## Table of mean nearest-neighbour distance and density for crystals of space group P-3m1

Listed below are 7 crystals of space group P-3m1 with their mean nearest-neighbour distance and density. These are calculated values, obtained with PBEsol in VASP.

| crystal | mean nearest-neighbour distance (Å) | density (g/cm³) |
|---|---|---|
| Cd5HgSe6 | 2.8195 | 7.603 |
| KLiCu2Te2 | 2.7732 | 5.267 |
| CoNiTe4 | 2.5400 | 8.009 |
| TlIr2Ge2 | 2.4830 | 13.556 |
| LiFeS2 | 2.3338 | 3.830 |
| RuMo7N8 | 2.1388 | 9.365 |
| CaMg2Ni3H9 | 1.8127 | 3.970 |

The highest density belongs to TlIr2Ge2 (13.556 g/cm³), and the lowest density to LiFeS2 (3.830 g/cm³). In this table, the mean nearest-neighbour distance and the density do not appear to be related in any clear way.